For 18 crystals that contain niobium, the transverse speed of sound, formation energy and shear modulus were calculated with PBE in CP2K and are given in the table.

| crystal | transverse speed of sound (km/s) | formation energy (eV/atom) | shear modulus (GPa) |
|---|---|---|---|
| HfNbO4 (C2/m) | 2.794 | -2.97 | 51.60 |
| Li3NbTe3S (R3m) | 1.323 | -0.86 | 5.67 |
| TaNbMo2 (Pmmm) | 2.558 | -0.09 | 74.69 |
| NbAlFe2 (Heusler) | 4.132 | -0.32 | 126.37 |
| Nb6SiPb (Pm-3) | 2.609 | -0.07 | 61.86 |
| TaNbCN (P4/mmm) | 4.011 | -0.84 | 183.54 |
| TaNbP2 (Pmm2) | 3.750 | -1.02 | 122.35 |
| NbPtSi (half-Heusler) | 1.711 | -0.40 | 28.21 |
| NbMo (CsCl type) | 2.964 | -0.13 | 81.12 |
| TiNbPC (P4/mmm) | 4.668 | -0.58 | 124.26 |
| K2NbBiO6 (Fm-3m) | 3.963 | -1.67 | 86.35 |
| Ti2NbPt (Heusler) | 2.615 | -0.56 | 67.49 |
| HfNbC2 (P4/mmm) | 4.424 | -0.84 | 204.23 |
| Nb2CrSi6 (C222) | 5.062 | -0.41 | 138.14 |
| Ta3Nb (Fm-3m) | 2.076 | 0.01 | 62.44 |
| NbGe (rock salt) | 2.641 | -0.10 | 52.20 |
| Li3NbTeS3 (R3m) | 1.623 | -1.07 | 6.11 |
| NbRe2 (I4/mmm) | 2.804 | 0.01 | 127.04 |

The shear modulus ranges from 5.67 GPa for Li3NbTe3S to 204.23 GPa for HfNbC2. Crystals with a higher transverse speed of sound tend to have a higher shear modulus. HfNbO4 has a higher transverse speed of sound than TaNbMo2, 2.794 km/s against 2.558 km/s. Its shear modulus is nevertheless lower, 51.60 GPa against 74.69 GPa. TiNbPC and TaNbCN also depart from the tendency. Although TiNbPC has the higher transverse speed of sound of the two (4.668 km/s against 4.011 km/s), its shear modulus of 124.26 GPa is lower than the 183.54 GPa found for TaNbCN. The mean shear modulus is 170.68 GPa for the 3 crystals that contain carbon and 72.78 GPa for the others.

Whether all of these crystals can be made is not shown by the calculations. Some exist only on paper.